Crystals of space group Pbcn compared by mean nearest-neighbour distance, minimum optical phonon frequency, band gap and lattice parameter c

For 9 crystals of space group Pbcn, the mean nearest-neighbour distance, minimum optical phonon frequency, band gap and lattice parameter c below were calculated with PBEsol in the unnamed code.

```
crystal  mean nearest-neighbour distance (Å)  min. optical phonon at Γ (cm⁻¹)  band gap (eV)   c (Å)
SiO2                                    1.77                              343            5.6  4.4959
GeO2                                    1.88                              189            1.9  4.7906
TiO2                                    1.87                              145            2.7  4.8790
SnO2                                    2.04                              136            1.3  5.2485
W2C                                     2.10                              105            0.0  5.1835
NbAlO4                                  1.89                               95            2.8  4.7622
TaAlO4                                  1.89                               87            3.4  4.7633
LaSbO4                                  2.05                               46            3.1  5.1366
SnS2                                    2.53                               41            0.0  6.3368
```

SiO2 has the highest minimum optical phonon frequency in the table, 343 cm⁻¹. SnS2 has the lowest minimum optical phonon frequency, 41 cm⁻¹. As a tendency, the mean nearest-neighbour distance is smaller where the minimum optical phonon frequency is higher. W2C breaks this tendency: its minimum optical phonon frequency is higher than that of TaAlO4 (105 cm⁻¹ against 87 cm⁻¹), yet its mean nearest-neighbour distance is larger (2.10 Å against 1.89 Å). Across SiO2 343 cm⁻¹, GeO2 189 cm⁻¹, SnO2 136 cm⁻¹, where one element moves down its group, the minimum optical phonon frequency drops step by step.

Calculated with PBEsol, a band gap is usually smaller than the measured one.